Calculations with WC in FLEUR give the Fermi velocity and density of states near the Fermi level for the 7 crystals that contain scandium in the table below. We did not relax the structures with the same method: that step had already been done with PBEsol. The mean atomic mass is not a result of the calculations. It follows directly from the formula of each crystal.

| crystal | structure | mean atomic mass (u) | mean Fermi velocity (×10⁵ m/s) | DOS within 0.2 eV of the Fermi level (states/eV per atom) |
|---|---|---|---|---|
| ScPt3 | Cu3Au type | 157.55 | 4.00 | 0.7 |
| ScAu2 | I4/mmm | 146.30 | 5.75 | 0.4 |
| ScVMo2 | P2/m | 71.95 | 3.81 | 1.0 |
| MgScAg2 | Heusler | 71.25 | 5.22 | 0.7 |
| Sc2ZnPd | Heusler | 65.43 | 4.53 | 0.6 |
| ScZn | Fd-3m | 55.17 | 1.95 | 1.5 |
| Mg3Sc | Cu3Au type | 29.47 | 4.32 | 0.9 |

Of all the crystals in the table, ScZn has the highest density of states near the Fermi level, 1.5 states/eV per atom, and ScAu2 the lowest, 0.4 states/eV per atom. On the whole, the density of states near the Fermi level is lower where the Fermi velocity is higher, although this is a tendency and not a strict rule. MgScAg2 and Sc2ZnPd go against this. Although MgScAg2 has the higher Fermi velocity of the two (5.22 ×10⁵ m/s and 4.53 ×10⁵ m/s), its density of states near the Fermi level of 0.7 states/eV per atom is higher than the 0.6 states/eV per atom of Sc2ZnPd.